# Computed densities of states near the Fermi level for a set of crystals of four elements

Listed below are the densities of states near the Fermi level of 8 crystals of four elements, as calculated using LDA and the Quantum ESPRESSO code. The structures entering these calculations had been optimized with r2SCAN+rVV10. Unlike the other columns, the mean atomic mass is determined by the formula alone and is not a result of the calculations.

| crystal | structure | mean atomic mass (u) | DOS within 0.2 eV of the Fermi level (states/eV per atom) |
|---|---|---|---|
| GeSnCl2O2 | P4mm | 49.0 | 0.45 |
| Ga2BSbN2 | P3m1 | 50.0 | 0.14 |
| Si4Ge2PbC3 | R3m | 50.1 | 0.16 |
| AlGa2SbN2 | P3m1 | 52.7 | 0.19 |
| GeSnI2O2 | P4mm | 79.5 | 0.36 |
| ScGeSbTe4 | R3m | 107.1 | 0.12 |
| Pt3Te2Se2S2 | P3m1 | 118.1 | 0.27 |
| SnBiSbTe4 | R3m | 137.1 | 0.23 |

We find no systematic dependence of the density of states near the Fermi level on the mean atomic mass among these crystals. The density of states near the Fermi level is highest for GeSnCl2O2 (0.45 states/eV per atom) and lowest for ScGeSbTe4 (0.12 states/eV per atom). Separating the 3 crystals that contain tin from the others gives mean values of the density of states near the Fermi level of 0.35 states/eV per atom and 0.18 states/eV per atom, respectively.